# Table of net spin moment per atom, formation energy and volume per atom for crystals that contain iron

The table lists the net spin moment per atom, formation energy and volume per atom of 10 crystals that contain iron, calculated with PBE in VASP. Mean atomic masses were determined from the formulae and are not outputs of the calculations.

```
crystal,structure,net moment per atom (μB),mean atomic mass (u),formation energy (eV/atom),volume per atom (Å³)
V9FeC6,I4/m,0.081,36.6,-0.327,9.3
FeRh6B3,Cm,0.391,70.6,-0.260,11.6
V6FeNi6,R-3m,0.075,54.9,-0.122,11.9
Lu4Fe3C6,R-3m,0.507,72.3,0.479,13.5
Zr2CrFe3,Amm2,0.680,67.0,-0.203,14.5
Lu2FeCo3,P6_3/mmc,0.777,97.1,-0.261,14.9
LaAl10Fe2,Cmcm,0.000,40.0,-0.350,16.1
KFe6Au4,Fddd,1.563,105.6,0.295,17.9
CaFeSi,P6_3/mmc,0.381,41.3,-0.128,19.5
Zr5FeSb3,P6_3/mcm,0.163,97.5,-0.628,20.9
```

At the ends of the range of the net spin moment per atom stand KFe6Au4 (1.563 μB) and LaAl10Fe2 (0.000 μB). A higher mean atomic mass mostly goes with a larger net spin moment per atom. The tendency does not hold for Zr5FeSb3 compared with Zr2CrFe3. With mean atomic mass values of 97.5 u and 67.0 u, their net spin moments per atom are 0.163 μB and 0.680 μB, so the net spin moment per atom of Zr5FeSb3 is smaller.